**Distance to the site's neighbours, gap between filled and empty levels and change in volume per atom of point defects in crystals that contain oxygen from calculation**

This table gives the distance to the site's neighbours, gap between filled and empty levels and change in volume per atom of 10 point defects in crystals that contain oxygen. Every value was computed with r2SCAN+rVV10 using the unnamed code.

| crystal | crystal structure | defect | mean distance to neighbours (Å) | gap between filled and empty levels (eV) | change in volume (%) |
|---|---|---|---|---|---|
| SrWO4 | I4_1/a | 25% Lu | 2.3534 | 0.05 | −6.12 |
| AlCuO2 | P6_3/mmc | Pt-doped, cell of 32 atoms | 1.9901 | 0.00 | 0.59 |
| In2O3 | R-3c | Bi-doped, cell of 40 atoms | 2.3281 | 1.31 | 1.60 |
| LiO | P6_3/mmc | Na-doped, cell of 72 atoms | 2.2234 | 2.79 | 1.65 |
| ZnO | rock salt | Cd-doped, cell of 32 atoms | 2.2480 | 1.20 | 2.25 |
| Mg2Al3GaO8 | R-3m | Ge-doped, cell of 28 atoms | 2.0473 | 0.00 | 2.90 |
| YGaO3 | Pnma | Sn-doped, cell of 40 atoms | 2.1146 | 0.00 | 3.41 |
| LaGaO3 | R-3c | Sn-doped, cell of 40 atoms | 2.0982 | 0.00 | 3.41 |
| WO3 | P4/nmm | Y-doped, cell of 32 atoms | 2.1541 | 0.00 | 5.27 |
| TiO2 | rutile | 25% La | 2.3981 | 0.91 | 26.57 |

Averaged over the 3 crystals that contain gallium, the gap between filled and empty levels is 0.00 eV. For the rest, it is 0.89 eV. Crystals with a larger gap between filled and empty levels mostly have a larger distance to the site's neighbours as well, though not without exceptions. Consider Na-doped LiO and SrWO4 with 25% Lu. Although the gap between filled and empty levels of Na-doped LiO is larger (2.79 eV against 0.05 eV), its distance to the site's neighbours is smaller: 2.2234 Å against 2.3534 Å. Bi-doped In2O3 is another exception: its gap between filled and empty levels is larger than that of TiO2 with 25% La (1.31 eV vs. 0.91 eV), yet its distance to the site's neighbours is smaller (2.3281 Å vs. 2.3981 Å).